Calculated values: transverse speed of sound and longitudinal speed of sound of crystals of three elements

All values in the table were calculated with PET-MAD-S 1.6 in UPET and give the transverse speed of sound and longitudinal speed of sound of 16 crystals of three elements.

```
crystal           transverse speed of sound (km/s)  longitudinal speed of sound (km/s)
ZrP2S6 (Fdd2)                                1.444                                2.78
Ag2PdSn (Pmn2_1)                             1.641                                3.67
CdSiSb2 (P3m1)                               1.661                                3.51
GePb3Se4 (Pm-3m)                             1.829                                3.35
In5As4P (R3m)                                2.137                                4.09
Ga5InSb6 (P3m1)                              2.191                                3.85
CdPdP4 (Pc)                                  2.463                                4.77
Ge4TeS3 (Pm-3m)                              2.620                                4.63
HfWC (P3m1)                                  2.722                                5.05
HfSiC2 (P-4m2)                               2.882                                5.83
Ga2AsP (P-4m2)                               3.067                                5.21
Ti3WSi4 (Pmm2)                               3.130                                6.06
TaSiC2 (R3m)                                 3.679                                6.65
Nb2AlN3 (C2/m)                               4.527                                8.08
MgSiN2 (P3m1)                                5.623                                9.62
Al4GaN5 (R-3m)                               6.240                               10.09
```

The transverse speed of sound is highest for Al4GaN5 (6.240 km/s) and lowest for ZrP2S6 (1.444 km/s). Crystals with a higher transverse speed of sound tend to have a higher longitudinal speed of sound. GePb3Se4 runs against this tendency: its transverse speed of sound is higher than that of Ag2PdSn (1.829 km/s vs. 1.641 km/s), but its longitudinal speed of sound is lower (3.35 km/s vs. 3.67 km/s).